# Calculated densities of states near the Fermi level of crystals of space group P-6m2

The table lists the densities of states near the Fermi level of 19 crystals of space group P-6m2, calculated with LDA in SIESTA 5.4.2. These calculations were performed on structures that had already been relaxed at the PBE+D3(BJ) level. Unlike the other columns, the mean atomic mass is determined by the composition alone and does not come from the calculations.

```
crystal,DOS within 0.2 eV of the Fermi level (states/eV per atom),mean atomic mass (u)
ReTeS,0.88,115.29
NbSbAs2I2,0.65,103.05
CdHgAsF,0.17,101.73
ReMoSe4,0.56,99.67
ZrTeSe,0.42,99.27
TaMoSb2Cl2,0.59,98.55
ScAu2AsP2,0.30,95.96
TiReSe4,0.75,91.66
NbSbAs2Br2,0.72,87.39
NbReSe2S2,0.74,83.53
WPCl,0.66,83.42
VSbSe4,0.50,81.43
VWAs2Cl2,0.61,75.92
NbSbAs2Cl2,0.54,72.57
NbSbAs2F2,0.31,67.08
TiMoSe2S2,0.23,60.98
TaVS4,0.72,60.02
HfVS4,0.41,59.61
NbGaS4,0.99,48.48
```

Among the listed crystals, the density of states near the Fermi level of NbGaS4 is highest and that of CdHgAsF is lowest, with 0.99 states/eV per atom and 0.17 states/eV per atom respectively. The mean atomic mass and the density of states near the Fermi level appear to be unrelated for the crystals listed here. For the series NbSbAs2F2 0.31 states/eV per atom, NbSbAs2Cl2 0.54 states/eV per atom, NbSbAs2Br2 0.72 states/eV per atom, NbSbAs2I2 0.65 states/eV per atom, where only one element changes down its group, the density of states near the Fermi level is not found to vary monotonically.